This table collects 8 films that contain sulfur together with their ionisation energy, surface energy and minimum direct gap. The values come from calculations with PBEsol, run in VASP 6.6.1.

| crystal | crystal structure | film | ionisation energy (eV) | surface energy (J/m²) | minimum direct gap (eV) |
|---|---|---|---|---|---|
| Mg4CdS5(100) | I-4m2 | 4.0 Å | 6.3 | 0.510 | 2.92 |
| Ba2ZrS4(100) | I4/mmm | 9.9 Å | 4.6 | 0.460 | 1.42 |
| MgCdSeS(11-20) | R3m | 8.3 Å | 6.1 | 0.436 | 2.13 |
| GeSn2Te2S(11-20) | P3m1 | 6.3 Å | 4.5 | 0.401 | 0.50 |
| BiSbTe2S(010) | Pm | 14.7 Å | 4.9 | 0.378 | 0.57 |
| Zn4SeS3(010) | Cm | 3.8 Å | 6.2 | 0.368 | 3.05 |
| Cd3TeSeS(11-20) | P3m1 | 6.5 Å | 5.6 | 0.317 | 1.53 |
| KSbS2(001) | C2/c | 14.6 Å | 4.7 | 0.195 | 1.19 |

The highest surface energy belongs to Mg4CdS5(100) (0.510 J/m²), and the lowest to KSbS2(001) (0.195 J/m²). If you compare the surface energy with the minimum direct gap, no clear pattern shows up in this table.